For 13 crystals with the wurtzite structure, the band gaps were computed at the WC level in FLEUR MaX-R8.1 and are listed here. The structures used here had been relaxed beforehand with PBEsol. The mean atomic mass in the table was taken from the formula, not calculated.

\begin{tabular}{lrr}
\hline
crystal & band gap (eV) & mean atomic mass (u) \\
\hline
InN & 0.000 & 64.41 \\
AgI & 1.218 & 117.39 \\
MgSe & 2.502 & 51.64 \\
MnTe & 0.000 & 91.27 \\
AgCl & 1.058 & 71.66 \\
BN & 5.013 & 12.41 \\
MgTe & 2.377 & 75.95 \\
InP & 0.613 & 72.90 \\
GeC & 2.261 & 42.32 \\
InAs & 0.000 & 94.87 \\
MgS & 3.303 & 28.18 \\
InS & 0.000 & 73.44 \\
MgO & 3.368 & 20.15 \\
\hline
\end{tabular}

Replacing one element by heavier members of its group gave the series InN 0.000 eV, InP 0.613 eV, InAs 0.000 eV. The band gap did not move consistently in either direction. In most cases, the crystals with the higher mean atomic mass showed the smaller band gap. An exception to this was found in AgI compared with InN: 117.39 u against 64.41 u for the mean atomic mass, which is higher for AgI, but 1.218 eV against 0.000 eV for the band gap, which is larger for AgI.